Mean nearest-neighbour distance and surface energy of films that contain aluminium

The table below lists the mean nearest-neighbour distance and surface energy of 9 films that contain aluminium. All values were calculated with SevenNet-l3i5 in SevenNet.

```
crystal           crystal structure    film  mean nearest-neighbour distance (Å)  surface energy (J/m²)
AlInSbN(11-20)                 P3m1   7.8 Å                                2.115                  0.202
AlN(110)                  rock salt  21.5 Å                                1.992                  2.991
ScAl(110)                 CsCl type  16.6 Å                                2.905                  1.063
TiAl2(010)                     Cmmm   6.0 Å                                2.735                  1.519
Al4Ni3(001)                    C2/m  13.6 Å                                2.384                  1.539
AlB2(10-11)                  P6/mmm  18.3 Å                                1.911                  1.275
Al2GaAs2P(11-20)               P3m1   4.0 Å                                2.377                  0.577
Al3Rh(111)               Cu3Au type   4.4 Å                                2.600                  0.864
AlMo3(010)                     Immm   4.4 Å                                2.636                  2.123
```

The largest mean nearest-neighbour distance in the table is found for ScAl(110) (2.905 Å), and the smallest mean nearest-neighbour distance for AlB2(10-11) (1.911 Å). In this table, surface energy and mean nearest-neighbour distance are not related in any clear way.